# Table of density and volume per atom for crystals that contain manganese

The calculations used PBE as implemented in VASP. They were carried out for 14 crystals that contain manganese. The table gives the resulting density and volume per atom. The column of mean atomic mass was not calculated. It is derived from each formula.

```
crystal,mean atomic mass (u),density (g/cm³),volume per atom (Å³)
MnH4 (Cmmm),11.79,2.21,8.85
MnSiO (P4/nmm),33.01,4.21,13.01
MnN (Fd-3m),34.47,6.57,8.72
Mn3H (Cu3Au type),41.46,7.18,9.59
MnSi (rock salt),41.51,4.85,14.22
NbMnN2 (P6/mmm),43.96,4.93,14.81
MnRuN2 (P-3m1),46.01,8.38,9.11
Mn3Cu (Fm-3m),57.09,8.56,11.08
MnNi2 (P6/mmm),57.44,7.86,12.13
TaMn2F2 (I4/mmm),65.76,8.61,12.68
MnCrSe3 (cubic perovskite),68.77,5.29,21.57
Hf2MnS3 (P6/mmm),84.68,6.75,20.82
MnI (CsCl type),90.92,6.24,24.20
MnCd2 (fluorite),93.25,6.79,22.79
```

MnI has the largest volume per atom of the table, 24.20 Å³. MnN has the smallest, 8.72 Å³. The table shows a tendency. A larger volume per atom usually comes with a higher mean atomic mass. MnSiO and MnRuN2 go against this tendency. MnSiO has the larger volume per atom, 13.01 Å³ against 9.11 Å³. Yet its mean atomic mass is lower, 33.01 u against 46.01 u. The tendency also fails for MnSi relative to Mn3Cu. Here MnSi is the crystal with the larger volume per atom, 14.22 Å³ as opposed to 11.08 Å³. Its mean atomic mass, however, is lower than that of Mn3Cu, with 41.51 u as opposed to 57.09 u.